This table holds maximum shift of a host atom, defect formation energy and density of states near the Fermi level of 11 point defects in crystals that contain silicon. None of it is measured. I calculated everything with r2SCAN in the unnamed code.

```
crystal     crystal structure                                                defect  max. shift of a host atom (Å)  defect formation energy (eV)  DOS within 0.4 eV of the Fermi level (states/eV per atom)
Si2Ge3C                  P3m1     Si-on-Ge antisite (next to 1 C), cell of 54 atoms                            0.1                        -0.465                                                       0.09
WMoSi2Ge2                Amm2                          Mo vacancy, cell of 35 atoms                            0.2                         2.885                                                       0.15
SiGe2Sn                  P3m1     Si-on-Ge antisite (site 4 of 4), cell of 32 atoms                            0.0                         0.090                                                       0.16
Si3Ge3SnC                Pmm2  Ge vacancy (next to 2 Si and 2 Sn), cell of 31 atoms                            1.8                         0.510                                                       0.16
Si4Ge5Sn                  R3m            Ge vacancy (site 2 of 5), cell of 29 atoms                            2.2                         3.018                                                       0.19
TiSi2                    Cmcm                          Ti vacancy, cell of 29 atoms                            0.2                         3.033                                                       0.26
BaPtSi3                  I4mm            Si vacancy (5-fold site), cell of 24 atoms                            0.4                         0.918                                                       0.31
VSiC2                    P3m1             C vacancy (site 1 of 6), cell of 47 atoms                            0.2                         1.419                                                       0.37
ThOsSi3                  I4mm                          Os vacancy, cell of 24 atoms                            0.2                         3.124                                                       0.37
ThLaPt4Si4               Cmmm                      O interstitial, cell of 31 atoms                            0.5                        -3.106                                                       0.43
Ti3PtSi4                   Pm            Ti vacancy (site 2 of 3), cell of 31 atoms                            0.1                         1.895                                                       0.53
```

I find no clear relation between the maximum shift of a host atom and the density of states near the Fermi level in this table. The Ge vacancy in Si4Ge5Sn has the largest maximum shift of a host atom in the table, 2.2 Å. The Si-on-Ge antisite in SiGe2Sn has the smallest, 0.0 Å. 3 crystals contain tin. Their maximum shift of a host atom averages 1.3 Å, against 0.2 Å for the remaining ones. The defects are neutral, and their energies are for atoms exchanged with the pure elements.